How crystals of space group I4/m compare in volume per atom, density and net spin moment per atom

Each of the 14 crystals of space group I4/m in this table has its volume per atom, density and net spin moment per atom from a PBEsol calculation run in VASP.

```
crystal,volume per atom (Å³),density (g/cm³),net moment per atom (μB)
CoPt4,14.261,19.55,0.57
Co2NiPt12,14.247,19.56,0.49
ZrRuPb2O6,13.000,8.98,0.20
La2InRuO6,12.940,7.57,0.10
CuWPb2O6,12.630,9.96,0.08
NbRuPb2O6,12.553,9.32,0.10
La2ScRuO6,12.450,6.93,0.10
Sr2NiWO6,12.043,7.08,0.20
Sr2CoReO6,12.008,7.14,0.20
Sr2NiMoO6,11.902,5.94,0.20
La2AlRuO6,11.437,7.29,0.10
Hf4CrN5,10.885,12.75,0.19
MnHO2,10.634,3.43,1.00
Sr2NiSO6,10.608,5.67,0.20
```

Crystals with a higher density tend to have a larger volume per atom as well. The rule does not hold for every pair. Hf4CrN5 has a higher density than La2ScRuO6 (12.75 g/cm³ against 6.93 g/cm³), yet a smaller volume per atom (10.885 Å³ against 12.450 Å³). To get the density in g/cm³, take the mean atomic mass in u, divide it by the volume per atom in Å³, and multiply the result by 1.6605. Sr2NiSO6 has the smallest volume per atom in the set, 10.608 Å³, while that of CoPt4 is the largest, at 14.261 Å³. Averaged over the 3 crystals that contain cobalt, the volume per atom comes to 13.505 Å³. For the others it is 11.917 Å³.